## Calculated effective electron mass and band gap for crystals of three elements

We have now calculated the effective electron mass and band gap for 10 crystals of three elements, using revPBE in SIESTA, and the results are collected in the table. Before these calculations, we relaxed all structures with r2SCAN.

\begin{tabular}{lrrr}
\hline
crystal & structure & electron mass (mₑ) & band gap (eV) \\
\hline
ScInO3 & R32 & 0.363 & 3.025 \\
SiGeO4 & C222\_1 & 0.570 & 4.582 \\
SiGe3O8 & C2 & 0.536 & 3.970 \\
BaTiO3 & cubic perovskite & 0.588 & 1.767 \\
ScAuC & P6\_3mc & 0.304 & 0.387 \\
Si5Ge7N16 & P1 & 0.454 & 3.559 \\
HfTiS4 & Pc & 0.865 & 0.355 \\
SrTiO3 & cubic perovskite & 0.557 & 1.856 \\
Si3GeO8 & C2 & 0.661 & 5.036 \\
Si5Ge7P16 & P1 & 0.367 & 0.394 \\
\hline
\end{tabular}

None of the other crystals reaches the band gap of Si3GeO8, which is 5.036 eV, and none goes below that of HfTiS4, which is 0.355 eV. The effective electron mass and the band gap don't seem to be connected in any clear way here. If we take only the 6 crystals that contain oxygen, their mean band gap is 3.373 eV, while the rest of the table averages 1.174 eV.